Calculated minimum optical phonon frequency, elastic constant C11, transverse speed of sound and elastic constant C13 for crystals of space group R3c

The table below covers 7 crystals of space group R3c and gives the minimum optical phonon frequency, elastic constant C11, transverse speed of sound and elastic constant C13 of each. PET-OMat-S calculations in UPET 0.3.1 supply every value.

| crystal | min. optical phonon at Γ (cm⁻¹) | C11 (GPa) | transverse speed of sound (km/s) | C13 (GPa) |
|---|---|---|---|---|
| MnPtO3 | 139 | 266.2 | 2.563 | 135.98 |
| Au3PS3 | 26 | 41.4 | 0.996 | 24.90 |
| MnGeO3 | 155 | 329.4 | 4.013 | 80.86 |
| AlInS3 | 83 | 138.1 | 2.956 | 46.20 |
| RuBiO3 | 81 | 267.3 | 2.372 | 102.92 |
| TiAlO3 | 204 | 349.1 | 4.587 | 109.73 |
| LiNbO3 | 140 | 183.2 | 3.516 | 64.76 |

As a rule, though not without exceptions, the transverse speed of sound is higher where the minimum optical phonon frequency is higher. The tendency does not hold for MnPtO3 and AlInS3. Although MnPtO3 has a higher minimum optical phonon frequency (139 cm⁻¹, against 83 cm⁻¹ for AlInS3), its transverse speed of sound of 2.563 km/s is lower than the 2.956 km/s of AlInS3. The table's highest minimum optical phonon frequency belongs to TiAlO3 (204 cm⁻¹), its lowest to Au3PS3 (26 cm⁻¹).